For 7 elemental crystals, the table gives the density of states near the Fermi level and Fermi velocity as calculated with LDA (VWN)+SOC in FLEUR. Before these calculations, the crystal structures are relaxed with PBEsol.

| crystal | DOS within 0.2 eV of the Fermi level (states/eV per atom) | mean Fermi velocity (×10⁵ m/s) |
|---|---|---|
| Ti (bcc) | 2.2 | 3.12 |
| Ru (hcp) | 0.8 | 6.55 |
| Re (fcc) | 0.8 | 7.17 |
| Mo (bcc) | 0.6 | 7.97 |
| Au (fcc) | 0.3 | 12.83 |
| In (I4/mmm) | 0.5 | 14.52 |
| In (bcc) | 0.5 | 14.61 |

In (bcc) has the highest Fermi velocity in the table (14.61 ×10⁵ m/s), and Ti has the lowest Fermi velocity (3.12 ×10⁵ m/s). Crystals with a higher density of states near the Fermi level tend to have a lower Fermi velocity, although the trend is not strict. The tendency does not hold for In (bcc) and Au. With a density of states near the Fermi level of 0.5 states/eV per atom, In (bcc) exceeds Au (0.3 states/eV per atom) in this respect, but its Fermi velocity of 14.61 ×10⁵ m/s is higher than that of Au, which is 12.83 ×10⁵ m/s.